## Results for crystals of two elements: degree of spin polarisation near the Fermi level, maximum atomic spin moment and density of states near the Fermi level

For 8 crystals of two elements, the degree of spin polarisation near the Fermi level, maximum atomic spin moment and density of states near the Fermi level were calculated in VASP with r2SCAN, and the table collects the results. The structures had been relaxed beforehand with LDA.

| crystal | structure | degree of spin polarisation (%) | max. spin moment of an atom (μB) | DOS within 0.2 eV of the Fermi level (states/eV per atom) |
|---|---|---|---|---|
| SmTe | rock salt | 84 | 5.5 | 1.0 |
| Fe3Rh | R-3m | 34 | 2.8 | 0.4 |
| Fe2Ni3 | C2/m | 66 | 2.8 | 0.8 |
| Fe5Ni3 | Cmmm | 63 | 2.7 | 0.7 |
| CoRh | Pmmn | 20 | 2.0 | 0.9 |
| Co4Cu | Immm | 59 | 1.8 | 0.6 |
| Cr3Te | Fm-3m | 18 | 1.1 | 0.9 |
| NiPt | R-3m | 49 | 0.9 | 0.7 |

The density of states near the Fermi level and the maximum atomic spin moment did not appear to be related in any clear way here. For density of states near the Fermi level, the extremes were SmTe at 1.0 states/eV per atom and Fe3Rh at 0.4 states/eV per atom.